Band gap, shear modulus, elastic constant C12 and transverse speed of sound for a set of crystals of three elements

The table lists 6 crystals of three elements with their band gap, shear modulus, elastic constant C12 and transverse speed of sound. All values were calculated with PBEsol in GPAW.

\begin{tabular}{lrrrrr}
\hline
crystal & structure & band gap (eV) & shear modulus (GPa) & C12 (GPa) & transverse speed of sound (km/s) \\
\hline
Si4GeSn & I-4m2 & 0.19 & 49.98 & 28.4 & 3.669 \\
MgZn3Se4 & Pm-3m & 0.00 & 38.51 & 49.5 & 2.550 \\
AgGaS2 & P-4m2 & 0.48 & 22.05 & 40.9 & 2.157 \\
ZnCd3S4 & P-43m & 1.20 & 20.93 & 58.2 & 2.097 \\
GaInSb2 & P3m1 & 0.00 & 23.79 & 33.5 & 2.049 \\
Cs2ReCl6 & Fm-3m & 0.93 & 6.75 & 8.5 & 1.273 \\
\hline
\end{tabular}

In most cases, a crystal with a higher shear modulus has a smaller band gap. This is a tendency, not a law. GaInSb2 and Si4GeSn are a counterexample. With 49.98 GPa against 23.79 GPa, Si4GeSn has the higher shear modulus. But its band gap is larger: 0.19 eV, against 0.00 eV for GaInSb2. With PBEsol, calculated band gaps usually come out smaller than measured band gaps.